Point defects in crystals that contain carbon: substitution energy, change in volume per atom and distance to the site's neighbours

The substitution energy, change in volume per atom and distance to the site's neighbours below are computed values. We got them with PBEsol in VASP 6.6.1, for 10 point defects in crystals that contain carbon.

```
crystal    crystal structure                                                            defect  substitution energy (eV)  change in volume (%)  mean distance to neighbours (Å)
C                   I4_1/amd  P-doped, −1% biaxial strain in the (001) plane, cell of 32 atoms                      6.51                  2.55                             1.70
SiC                rock salt                                         B-doped, cell of 54 atoms                      1.11                  0.86                             2.05
Sn2PbC3                 P3m1                                        Al-doped, cell of 24 atoms                     -0.58                 -2.14                             2.06
ZrC                rock salt                                         W-doped, cell of 32 atoms                      1.58                 -1.66                             2.24
Si3C                     R3m                                        Mg-doped, cell of 28 atoms                     -1.00                  2.71                             2.25
Ta2NbC3                P-3m1                                         N-doped, cell of 24 atoms                     -1.16                 -0.29                             2.26
Zr2Ti2CN3               R-3m                                         F-doped, cell of 32 atoms                     -0.18                  1.01                             2.36
TiNbC2                  R-3m                                         P-doped, cell of 28 atoms                      1.13                  3.27                             2.36
YB2C2                 P4/mbm                                        Ta-doped, cell of 40 atoms                      3.41                 -2.67                             2.61
Y3TlC                  Pm-3m                                        Ga-doped, cell of 40 atoms                      0.23                 -0.40                             3.41
```

Which crystal has the largest change in volume per atom? That's P-doped TiNbC2, at 3.27 %. The smallest belongs to Ta-doped YB2C2, at -2.67 %. Compare the distance to the site's neighbours with the change in volume per atom. There's no clear pattern in this table. The defects are neutral. Their energies are for atoms exchanged with the pure elements.